## Mean nearest-neighbour distance and density in crystals that contain tin

The table lists the mean nearest-neighbour distance and density of 9 crystals that contain tin, all calculated with PBEsol+SOC in VASP 6.6.1.

<table>
<tr><th>crystal</th><th>mean nearest-neighbour distance (Å)</th><th>density (g/cm³)</th></tr>
<tr><td>SnPbTe2 (R-3m)</td><td>3.162</td><td>7.497</td></tr>
<tr><td>SnPb3 (I-42d)</td><td>3.124</td><td>10.117</td></tr>
<tr><td>Sn3Pb (I-42d)</td><td>3.031</td><td>8.296</td></tr>
<tr><td>SnPbSe2 (R-3m)</td><td>2.989</td><td>7.389</td></tr>
<tr><td>LuAuSn (half-Heusler)</td><td>2.835</td><td>11.609</td></tr>
<tr><td>GeSn (I-4m2)</td><td>2.835</td><td>6.994</td></tr>
<tr><td>Sn2C (antifluorite)</td><td>2.709</td><td>6.769</td></tr>
<tr><td>Ge3Sn (P-4m2)</td><td>2.535</td><td>5.386</td></tr>
<tr><td>Si4Ge3Sn3 (Imm2)</td><td>2.486</td><td>4.565</td></tr>
</table>

On the whole, the crystals with the larger mean nearest-neighbour distance also have the higher density. The tendency fails for SnPbTe2 against LuAuSn: the mean nearest-neighbour distance of SnPbTe2 is larger (3.162 Å versus 2.835 Å), and still its density is lower (7.497 g/cm³ versus 11.609 g/cm³).